**Density, volume per atom and minimum optical phonon frequency in crystals of space group P4/mmm, calculated values**

Values of density, volume per atom and minimum optical phonon frequency for 16 crystals of space group P4/mmm. They were calculated in CP2K with PBEsol. The mean atomic mass is given for reference. It follows directly from the formula.

```
crystal     density (g/cm³)  volume per atom (Å³)  min. optical phonon at Γ (cm⁻¹)  mean atomic mass (u)
ZrCrN2                 6.62                 10.73                              168                  42.8
HfTiC2                 9.30                 11.18                              228                  62.6
ZrHfN2                10.62                 11.63                              179                  74.4
Al4Ni3Rh               6.57                 12.22                              125                  48.4
TaCo2Rh               13.36                 12.48                              140                 100.4
NbCo2Rh               10.39                 12.53                              159                  78.4
CoNiSi4                5.00                 12.74                              174                  38.3
TaPbNO2               10.88                 13.25                             −244                  86.8
CoPdSi4                5.45                 14.11                              156                  46.3
CoPtSi4                7.15                 14.19                              142                  61.1
Co2AuSn               12.49                 14.40                               84                 108.4
LaTiSO2                5.60                 14.89                             −125                  50.2
HfNbCr2Mo4            10.50                 15.00                              119                  94.9
AgAu                  15.10                 16.76                              102                 152.4
ZrHfSi2                7.14                 18.94                               94                  81.5
Sn2TeS                 5.71                 28.88                             −102                  99.3
```

Minimum optical phonon frequency ranges from −244 cm⁻¹ for TaPbNO2 to 228 cm⁻¹ for HfTiC2. There is a tendency here. Crystals with a higher minimum optical phonon frequency usually have a smaller volume per atom. An example that breaks the trend is HfNbCr2Mo4, whose minimum optical phonon frequency of 119 cm⁻¹ is higher than the −244 cm⁻¹ of TaPbNO2, but whose volume per atom of 15.00 Å³ is larger than the 13.25 Å³ of TaPbNO2. Down one group: CoNiSi4 174 cm⁻¹, CoPdSi4 156 cm⁻¹, CoPtSi4 142 cm⁻¹. The minimum optical phonon frequency falls at each step. In this table, an imaginary frequency is given with a minus sign. A structure with one is not stable as it stands.